# Films that contain oxygen compared by surface energy and net spin moment per atom

The table lists surface energy and net spin moment per atom for 6 films that contain oxygen, all calculated with r2SCAN+rVV10 in the unnamed code.

<table>
<tr><th>crystal</th><th>crystal structure</th><th>film</th><th>surface energy (J/m²)</th><th>net moment per atom (μB)</th></tr>
<tr><td>Mn2As2O7(110)</td><td>C2/m</td><td>10.4 Å</td><td>0.65</td><td>0.909</td></tr>
<tr><td>Sr2FeO3(001)</td><td>Immm</td><td>12.4 Å</td><td>0.87</td><td>0.633</td></tr>
<tr><td>MgVO3(010)</td><td>Cmcm</td><td>10.1 Å</td><td>0.98</td><td>0.200</td></tr>
<tr><td>NbNiO4(010)</td><td>P2/c</td><td>10.9 Å</td><td>1.47</td><td>0.175</td></tr>
<tr><td>NiAsO4(100)</td><td>I4_1md</td><td>9.3 Å</td><td>0.99</td><td>0.167</td></tr>
<tr><td>InMoO4(010)</td><td>Cmmm</td><td>6.8 Å</td><td>0.93</td><td>0.167</td></tr>
</table>

As a rule, a higher surface energy goes with a smaller net spin moment per atom in this table. Compare NbNiO4(010) with InMoO4(010): NbNiO4(010) has the higher surface energy, 1.47 J/m² against 0.93 J/m², and still its net spin moment per atom (0.175 μB) is larger than that of InMoO4(010) (0.167 μB).